This table collects the density of states near the Fermi level and density of 12 crystals that contain titanium. The values come from optB88-vdW calculations carried out in SIESTA.

<table>
<tr><th>crystal</th><th>structure</th><th>DOS within 0.2 eV of the Fermi level (states/eV per atom)</th><th>density (g/cm³)</th></tr>
<tr><td>Ti5Nb</td><td>Pmmm</td><td>1.76</td><td>5.31</td></tr>
<tr><td>TiMo</td><td>Cmmm</td><td>1.19</td><td>7.49</td></tr>
<tr><td>TiTa2W3</td><td>P2/m</td><td>1.00</td><td>15.88</td></tr>
<tr><td>Ti2Mo3</td><td>R-3m</td><td>0.95</td><td>8.01</td></tr>
<tr><td>Ti2AlCu</td><td>Pmmm</td><td>0.89</td><td>5.10</td></tr>
<tr><td>Ti2SeSO</td><td>P-6m2</td><td>0.71</td><td>4.78</td></tr>
<tr><td>ZrTiCl6</td><td>P-31m</td><td>0.50</td><td>2.93</td></tr>
<tr><td>HfTiSiGe</td><td>P2_1/m</td><td>0.44</td><td>8.03</td></tr>
<tr><td>TiNiSiGe</td><td>Pmn2_1</td><td>0.43</td><td>5.99</td></tr>
<tr><td>Sr2TiRuO6</td><td>P4/mmm</td><td>0.39</td><td>5.71</td></tr>
<tr><td>TiSi2</td><td>Fddd</td><td>0.38</td><td>3.97</td></tr>
<tr><td>Hf3TiN4</td><td>R-3m</td><td>0.32</td><td>11.74</td></tr>
</table>

Within this set, the density does not follow the density of states near the Fermi level in any recognizable way.